# Calculated Poisson's ratio, Young's modulus and Debye temperature of crystals of space group Cmc2_1

Each of the 10 crystals of space group Cmc2_1 in the table has its Poisson's ratio, Young's modulus and Debye temperature from a calculation with MACE-MPA-0, run in MACE 0.3.16.

```
crystal   Poisson's ratio  Young's modulus (GPa)  elastic Debye temperature (K)
Cs2TeSe2           0.2850                  14.77                            110
Ti2N2O             0.3365                  68.71                            398
Li2PbO3            0.2913                  75.44                            319
Ga3P2N             0.2536                  98.44                            375
AlIn2N3            0.2905                 165.68                            455
Al3PN2             0.3053                 165.84                            656
TaNb2N5            0.3558                 171.69                            430
Al2GaN3            0.2454                 266.39                            752
B3PN2              0.2710                 273.18                            969
RuMo2N3            0.3240                 360.80                            592
```

As a rule, though not without exceptions, a higher Young's modulus goes with a higher Debye temperature in this table. The tendency does not hold for RuMo2N3 and Al2GaN3. The Young's modulus of RuMo2N3 is higher (360.80 GPa against 266.39 GPa), but its Debye temperature is lower (592 K against 752 K). The highest Young's modulus belongs to RuMo2N3 (360.80 GPa), the lowest Young's modulus to Cs2TeSe2 (14.77 GPa).